In VASP, with LAK, the maximum atomic spin moment and maximum gap near the Fermi level were calculated for 13 point defects in crystals that contain gallium, and the table reports the results. Relaxation of the crystal structures had been done beforehand with PBE.

```
crystal,crystal structure,defect,max. spin moment of an atom (μB),max. gap near the Fermi level (eV)
GaF3,R-3c,"Cd-doped, cell of 32 atoms",0.16,4.938
BaLaGaO4,P2_12_12_1,"Cd-doped, cell of 28 atoms",0.27,3.596
Al3GaO6,Cm,"Al vacancy (site 1 of 3), cell of 29 atoms",0.73,3.196
GaBO3,R-3c,"B vacancy, cell of 39 atoms",0.78,3.185
AlGaO3,C2/m,16.7% N,0.55,2.510
AgGaS2,I-42d,"Ag vacancy, cell of 31 atoms",0.05,1.923
AlGaInN3,Cm,"Cd-doped, cell of 36 atoms",0.21,1.525
CaGa4O7,C2/c,"Ga vacancy (site 1 of 2), cell of 23 atoms",0.74,1.495
GaInS3,Cm,25% Cd,0.40,0.697
Ga2In3As2P3,R3m,"In vacancy (next to 4 P), cell of 29 atoms",0.33,0.343
Al2Ga3InP6,P3m1,"P vacancy (site 3 of 6), cell of 35 atoms",0.16,0.287
AlGa2In3N6,P3m1,"In vacancy (site 1 of 3), cell of 35 atoms",0.55,0.265
Ga4InN5,R3m,"Ga vacancy (site 4 of 4), cell of 29 atoms",0.53,0.237
```

Across this set, the maximum gap near the Fermi level does not follow the maximum atomic spin moment in any clear way. The largest maximum gap near the Fermi level in the table belongs to Cd-doped GaF3 (4.938 eV), the smallest to the Ga vacancy in Ga4InN5 (0.237 eV).